# Lattice parameter a, lattice parameter b and density for crystals of space group Fmmm that contain tungsten

The following values are calculated, not measured: lattice parameter a, lattice parameter b and density for 9 crystals of space group Fmmm that contain tungsten, obtained with EAM in LAMMPS 22 Jul 2025.

```json
[
  {"crystal": "W5Mo2", "a (Å)": 3.1623, "b (Å)": 4.4723, "density (g/cm³)": 16.7},
  {"crystal": "W4Mo", "a (Å)": 3.1642, "b (Å)": 4.4744, "density (g/cm³)": 17.4},
  {"crystal": "TiW6", "a (Å)": 3.1631, "b (Å)": 4.5010, "density (g/cm³)": 17.0},
  {"crystal": "AgW6", "a (Å)": 3.1603, "b (Å)": 4.5042, "density (g/cm³)": 17.7},
  {"crystal": "TaW2", "a (Å)": 3.1931, "b (Å)": 4.5317, "density (g/cm³)": 18.5},
  {"crystal": "Ti2W5", "a (Å)": 3.1593, "b (Å)": 4.5325, "density (g/cm³)": 14.7},
  {"crystal": "Ag2W3", "a (Å)": 3.1610, "b (Å)": 4.5525, "density (g/cm³)": 15.2},
  {"crystal": "Ti2W3", "a (Å)": 3.1520, "b (Å)": 4.5620, "density (g/cm³)": 13.0},
  {"crystal": "Ta3W2", "a (Å)": 3.2247, "b (Å)": 4.5843, "density (g/cm³)": 17.7}
]
```

Crystals with a larger lattice parameter a tend to have a higher density as well, although the trend is not strict. One departure from the trend: TiW6 has a larger lattice parameter a than AgW6 (3.1631 Å versus 3.1603 Å), while its density is lower (17.0 g/cm³ versus 17.7 g/cm³).